**Minimum optical phonon frequency, maximum zone-centre phonon frequency without LO shift and mean nearest-neighbour distance of crystals of four elements, computed values**

The minimum optical phonon frequency, maximum zone-centre phonon frequency without LO shift and mean nearest-neighbour distance of the 15 crystals of four elements in the following table are calculated values, obtained with MACE-MPA-0 as implemented in MACE 0.3.16. The column of mean atomic masses is taken from the formulas and does not come from the calculations.

```
crystal,structure,min. optical phonon at Γ (cm⁻¹),mean atomic mass (u),"max. phonon at Γ, no LO shift (cm⁻¹)",mean nearest-neighbour distance (Å)
Na2Li2SO,R3m,49,18.0,368.4,2.317
YInB2N4,Cm,61,35.2,1222.4,1.694
TiTaV2O8,Pm,23,38.2,739.1,1.928
Nb3Si4Ge2C5,Cm,79,42.6,687.3,1.977
TaSi3Ge2C2,Cm,74,54.3,694.9,2.051
Ti3SnPb2O9,P4/mmm,-181,54.7,675.1,2.143
Sr2NbPbO6,P4mm,-41,57.1,759.4,2.175
MgCdSn2S4,Amm2,40,62.8,294.7,2.558
Al8NiAgIr2,C222,53,63.9,335.2,2.545
Sr2TlAgO4,P4/mmm,-120,68.9,669.6,2.260
BiSbS2O2,Cmmm,-50,71.1,493.9,2.331
Mn2Cu2SbAs,P4mm,38,72.3,185.5,2.625
AlIn2As2P,Cm,66,72.9,402.4,2.481
TiTaSiGe,Pmmn,-41,82.4,372.3,2.586
ZrTaIr2Si2,Pmn2_1,89,118.8,378.6,2.536
```

Of all the crystals in the table, Mn2Cu2SbAs shows the largest mean nearest-neighbour distance (2.625 Å) and YInB2N4 the smallest (1.694 Å). In general, a larger mean nearest-neighbour distance goes along with a lower maximum zone-centre phonon frequency without LO shift in this set. This is not without exceptions. Sr2NbPbO6, whose mean nearest-neighbour distance of 2.175 Å is larger than that of Nb3Si4Ge2C5 (1.977 Å), has a maximum zone-centre phonon frequency without LO shift of 759.4 cm⁻¹, which is higher than the 687.3 cm⁻¹ of Nb3Si4Ge2C5. Negative values in the frequency column denote imaginary phonon modes. A structure with such a mode is not stable in the arrangement tabulated.